## Point defects in crystals that contain ruthenium, with calculated distance to the site's neighbours and change in volume per atom

Calculated data: distance to the site's neighbours and change in volume per atom of 18 point defects in crystals that contain ruthenium. Method: MACE-MPA-0. Program: MACE.

| crystal | crystal structure | defect | mean distance to neighbours (Å) | change in volume (%) |
|---|---|---|---|---|
| Al6Cu2Ru | P-3m1 | Fe-doped, cell of 36 atoms | 2.45 | −0.8 |
| RuSi | P2_13 | 6.25% Fe | 2.66 | −0.8 |
| PtRu11 | Pmm2 | 4.55% Fe | 2.69 | −0.5 |
| ThRu2 | I4_1/amd | Fe-doped, +1% biaxial strain in the (001) plane, cell of 24 atoms | 2.63 | −0.5 |
| Ti2Al3Ru | I-4m2 | 16.7% Ge | 2.87 | −0.2 |
| ScRuP | P-62m | 16.7% Hf | 2.82 | −0.2 |
| Sr2TiRuO6 | P4/mmm | 16.7% N | 1.92 | −0.2 |
| VRu | CsCl type | 25% Mn | 2.60 | 0.1 |
| Nb3Ru | P4/mmm | Sc-doped, cell of 32 atoms | 2.84 | 0.2 |
| Al7Cu2Ru5 | P4/mmm | 7.14% Ge | 2.77 | 0.2 |
| RuS2 | Pa-3 | Se-doped, cell of 48 atoms | 2.41 | 0.5 |
| RuSn2 | I4/mcm | Pd-doped, cell of 24 atoms | 2.87 | 0.7 |
| Sr2RuO4 | I4/mmm | N-doped, cell of 35 atoms | 1.85 | 0.8 |
| Pt3Ru5 | C2 | 16.7% Au | 2.77 | 0.8 |
| LaRu2P2 | I4/mmm | Se-doped, cell of 25 atoms | 2.49 | 1.2 |
| Ti2NbAlRu4 | R-3m | Pb-doped, cell of 32 atoms | 2.90 | 1.5 |
| NiRuSi4 | P4/mmm | Ag-doped, cell of 24 atoms | 2.63 | 2.0 |
| IrRu3O8 | Cmmm | Bi-doped, cell of 24 atoms | 2.21 | 4.8 |

In this table, distance to the site's neighbours and change in volume per atom show no clear relation. The 3 crystals that contain oxygen have a mean distance to the site's neighbours of 1.99 Å. The others have a mean distance to the site's neighbours of 2.69 Å.